Calculated mean nearest-neighbour distance and transverse speed of sound of crystals of three elements

In VASP 6.6.1, with LAK, the mean nearest-neighbour distance and transverse speed of sound were calculated for 16 crystals of three elements, and the table reports the results. From the formula alone follows the mean atomic mass, which is therefore not a calculated quantity.

```
crystal,mean nearest-neighbour distance (Å),transverse speed of sound (km/s),mean atomic mass (u)
TiSiO4 (F-43m),1.649,4.23,23.32
LiSrH3 (cubic perovskite),2.067,4.09,19.52
YNbO4 (Cmmm),2.036,4.00,40.97
Al4As3P (Pmm2),2.435,3.89,45.46
SrHfO3 (cubic perovskite),2.235,3.80,62.82
PbZrO3 (cubic perovskite),2.270,3.28,69.28
HfPbO3 (cubic perovskite),2.245,3.07,86.74
BeSeO4 (I-4),1.630,2.99,25.33
KNbO3 (R3m),2.054,2.98,36.00
Ca2TeSe (P4/mmm),3.113,2.87,71.68
YGaN2 (P-4m2),2.094,2.73,46.66
Ca3SbAs (Pmm2),3.019,2.43,63.38
Ba4Se3S (Pm-3m),3.329,2.28,102.29
Ba4TeSe3 (Pm-3m),3.417,2.13,114.23
Li4IBr3 (Pm-3m),2.847,2.09,49.30
Li2IBr (P4/mmm),2.902,1.96,55.17
```

The transverse speed of sound and the mean nearest-neighbour distance tend to move in opposite directions: crystals with a higher transverse speed of sound mostly show a smaller mean nearest-neighbour distance. Compare Al4As3P and KNbO3. Although the transverse speed of sound of Al4As3P is higher (3.89 km/s against 2.98 km/s), its mean nearest-neighbour distance (2.435 Å) is larger than the 2.054 Å of KNbO3. The highest transverse speed of sound in the table belongs to TiSiO4 (4.23 km/s), the lowest to Li2IBr (1.96 km/s).